The table lists the surface energy and mean nearest-neighbour distance of 11 films that contain cobalt. We calculate all values with EAM in LAMMPS 22 Jul 2025.

\begin{tabular}{lrrrr}
\hline
crystal & crystal structure & film & surface energy (J/m²) & mean nearest-neighbour distance (Å) \\
\hline
CoCuAg2(100) & Ama2 & 4.3 Å & 1.137 & 2.56 \\
Ta3Co2Mo(110) & Fmm2 & 6.4 Å & 2.261 & 2.57 \\
FeCoNiPt(110) & Pmm2 & 4.2 Å & 2.247 & 2.49 \\
Co2Cu(110) & I4/mmm & 9.0 Å & 1.901 & 2.49 \\
Al2CoNi(110) & P4/mmm & 8.2 Å & 2.432 & 2.43 \\
Co3Au(111) & Cu3Au type & 6.3 Å & 1.592 & 2.56 \\
Fe3CoNiPt(11-20) & P3m1 & 6.0 Å & 2.123 & 2.42 \\
Co3NiCu2(100) & C2/m & 8.3 Å & 1.752 & 2.48 \\
Ta2Co(101) & I4/mcm & 9.7 Å & 2.282 & 2.56 \\
CoNi2Cu3(110) & Pmmm & 8.2 Å & 1.634 & 2.49 \\
FeCoNi(100) & I4mm & 6.2 Å & 2.018 & 2.47 \\
\hline
\end{tabular}

We find no clear connection between the mean nearest-neighbour distance and the surface energy of these crystals. The largest mean nearest-neighbour distance we find is that of Ta3Co2Mo(110), 2.57 Å, and the smallest mean nearest-neighbour distance is that of Fe3CoNiPt(11-20), 2.42 Å.